**Crystals that contain indium: band gap, effective electron mass and effective hole mass**

This table holds calculated band gap, effective electron mass and effective hole mass for 9 crystals that contain indium. The method was PBEsol+D3, and the program was SIESTA. Mean atomic mass is a property of the formula, not an output of the calculations.

| crystal | band gap (eV) | electron mass (mₑ) | hole mass (mₑ) | mean atomic mass (u) |
|---|---|---|---|---|
| Al2Ga3InN6 (P31m) | 2.18 | 0.2 | 0.490 | 38.50 |
| AlGa3In2N6 (P31m) | 1.30 | 0.1 | 0.385 | 45.82 |
| In8SeS7 (Cm) | 0.43 | 0.2 | 0.264 | 76.37 |
| AlIn4AsP4 (Cm) | 0.87 | 0.1 | 0.166 | 68.51 |
| Ga2In2Se3S (P3m1) | 0.38 | 0.1 | 0.140 | 79.76 |
| In2SeS (R3m) | 0.43 | 0.1 | 0.137 | 85.17 |
| Al2In4SbAs3P2 (P1) | 0.40 | 0.1 | 0.136 | 76.81 |
| In3Se2S (Cm) | 0.37 | 0.1 | 0.122 | 89.08 |
| AlInAs2 (R3m) | 0.67 | 0.1 | 0.119 | 72.91 |

In most cases, where the mean atomic mass is higher, the band gap is smaller. In2SeS goes against this. Its mean atomic mass is higher than that of Al2In4SbAs3P2 (85.17 u against 76.81 u). Yet its band gap is larger (0.43 eV against 0.40 eV). The band gap is largest for Al2Ga3InN6 and smallest for In3Se2S. The two values are 2.18 eV and 0.37 eV.

With PBEsol+D3, calculated band gaps usually come out below the measured ones.